Below are the maximum shift of a host atom and maximum gap near the Fermi level of 17 point defects in crystals that contain aluminium. The values come from PBE calculations done in VASP, not from measurement.

| crystal | crystal structure | defect | max. shift of a host atom (Å) | max. gap near the Fermi level (eV) |
|---|---|---|---|---|
| AlGa5As5P | Pm | Al-on-Ga antisite (site 2 of 5), cell of 24 atoms | 0.01 | 0.67 |
| Al3GaP4 | P-43m | P-on-Ga antisite, cell of 32 atoms | 0.03 | 0.66 |
| GaAlN2 | P3m1 | Ga-on-Al antisite (site 1 of 3), cell of 48 atoms | 0.06 | 2.43 |
| Sc4AlN5 | C2/m | N vacancy (next to 6 Sc), cell of 29 atoms | 0.08 | 0.51 |
| Mg2AlGa3O8 | Cm | Mg-on-Ga antisite (4-fold site), cell of 28 atoms | 0.09 | 3.28 |
| LiAlO2 | R-3m | Al-on-Li antisite, cell of 64 atoms | 0.13 | 4.75 |
| Al4AsP3 | P-43m | As-on-Al antisite, cell of 32 atoms | 0.16 | 0.58 |
| GaAlP2 | P3m1 | P vacancy (next to 3 Al and 1 Ga), cell of 35 atoms | 0.20 | 0.94 |
| Al3Ga2As3P2 | Cm | As vacancy (site 2 of 3), cell of 29 atoms | 0.28 | 0.78 |
| Al2O3 | R-3 | Al vacancy (site 2 of 3), cell of 39 atoms | 0.32 | 5.43 |
| Al3InSb4 | Pmm2 | Sb vacancy (next to 4 Al), cell of 31 atoms | 0.34 | 0.24 |
| ScAlCu2O4 | P-3m1 | O vacancy (next to 3 Al and 1 Cu), cell of 31 atoms | 0.42 | 1.81 |
| Al6As5P | Cm | As vacancy (site 1 of 5), cell of 23 atoms | 0.44 | 0.26 |
| Li2AlAgN2 | Pmn2_1 | H interstitial, cell of 25 atoms | 0.51 | 0.62 |
| Al3NO3 | R-3m | O interstitial, cell of 29 atoms | 0.58 | 2.43 |
| Al2SbAs | Cm | As vacancy (site 1 of 2), cell of 31 atoms | 0.89 | 0.29 |
| Al6AsP5 | Pmm2 | H interstitial, cell of 25 atoms | 0.93 | 0.93 |

The largest maximum gap near the Fermi level belongs to the Al vacancy in Al2O3, at 5.43 eV. The smallest belongs to the Sb vacancy in Al3InSb4, at 0.24 eV. For these crystals, knowing the maximum shift of a host atom tells you little about the maximum gap near the Fermi level. If we take only the 5 crystals that contain oxygen, the mean maximum gap near the Fermi level is 3.54 eV, compared with 0.74 eV for the remaining ones.